### Computed maximum zone-centre phonon frequency without LO shift and longitudinal speed of sound for a set of crystals of space group Pmmm

A table of 7 crystals of space group Pmmm is given below, with the maximum zone-centre phonon frequency without LO shift and longitudinal speed of sound of each. These quantities were computed with LDA, and VASP 6.6.1 was used for the calculations.

| crystal | max. phonon at Γ, no LO shift (cm⁻¹) | longitudinal speed of sound (km/s) |
|---|---|---|
| FeNi2Pt | 260.4 | 5.310 |
| NbCoRuMo | 275.8 | 6.127 |
| HfVSi2 | 390.3 | 5.387 |
| TiTaSi2 | 403.6 | 5.791 |
| TiNbSi2 | 406.8 | 6.684 |
| VWSi2 | 417.8 | 6.154 |
| TiMoSi2 | 436.3 | 7.077 |

The highest maximum zone-centre phonon frequency without LO shift in the table is found for TiMoSi2 (436.3 cm⁻¹), and the lowest maximum zone-centre phonon frequency without LO shift for FeNi2Pt (260.4 cm⁻¹). It can be seen that maximum zone-centre phonon frequency without LO shift and longitudinal speed of sound mostly rise together: the crystals with a higher maximum zone-centre phonon frequency without LO shift usually have a higher longitudinal speed of sound. Not all crystals follow the trend, as HfVSi2 and NbCoRuMo show. The maximum zone-centre phonon frequency without LO shift is higher for HfVSi2 (390.3 cm⁻¹ versus 275.8 cm⁻¹), but the longitudinal speed of sound of HfVSi2, 5.387 km/s, is lower than that of NbCoRuMo, 6.127 km/s. The 3 crystals that contain titanium have a mean maximum zone-centre phonon frequency without LO shift of 415.6 cm⁻¹. For the others, a mean of 336.1 cm⁻¹ is found.